# Crystals that contain hafnium and their calculated maximum zone-centre phonon frequency without LO shift, formation energy and mean nearest-neighbour distance

The following table summarises the maximum zone-centre phonon frequency without LO shift, formation energy and mean nearest-neighbour distance obtained so far for 18 crystals that contain hafnium. Every value comes from a calculation with SevenNet-l3i5, run in SevenNet 0.13.0.

```
crystal              max. phonon at Γ, no LO shift (cm⁻¹)  formation energy (eV/atom)  mean nearest-neighbour distance (Å)
LiHf2AlO6 (Pmm2)                                   819.16                     −2.9011                                 1.98
Sr2HfPbO6 (Fm-3m)                                  791.57                     −2.4975                                 2.25
HfRuPb2O6 (C2/m)                                   787.38                     −1.7613                                 2.14
CaHfAl2O6 (I-42m)                                  763.03                     −3.0460                                 1.96
Hf3TiO8 (I-42m)                                    717.28                     −3.3800                                 1.98
HfSn2Pb3O9 (P4/mmm)                                715.87                     −1.7562                                 2.23
Hf4VC5 (R-3m)                                      697.28                     −0.8536                                 2.26
ZrHf2Pb3O9 (Pmm2)                                  690.86                     −2.5189                                 2.15
CaHfCuO4 (I4mm)                                    673.62                     −2.4220                                 2.04
HfTiC2 (P3m1)                                      668.17                     −0.6743                                 2.18
HfNbC2 (Pmmn)                                      649.98                     −0.8047                                 2.27
Zr2HfSiN4 (Pmm2)                                   601.62                     −1.1698                                 2.14
HfTiO2 (P-6)                                       589.96                     −2.4908                                 2.11
Hf2Nb2Si3Ge (Pm)                                   418.34                     −0.6644                                 2.54
HfSi3Se8 (C2/m)                                    363.53                     −0.3919                                 2.46
Zr3HfS8 (Amm2)                                     358.66                     −1.3308                                 2.57
CsRbHfCl6 (F-43m)                                  317.46                     −2.0549                                 2.75
SrHfP2 (R-3m)                                      303.51                     −1.1584                                 2.77
```

The table suggests that a larger mean nearest-neighbour distance goes, more often than not, with a higher formation energy. This tendency does not hold everywhere. CsRbHfCl6 has a larger mean nearest-neighbour distance than HfTiC2 (2.75 Å against 2.18 Å), yet its formation energy of −2.0549 eV/atom is lower than the −0.6743 eV/atom of HfTiC2. The formation energy ranges from −3.3800 eV/atom for Hf3TiO8 up to −0.3919 eV/atom for HfSi3Se8.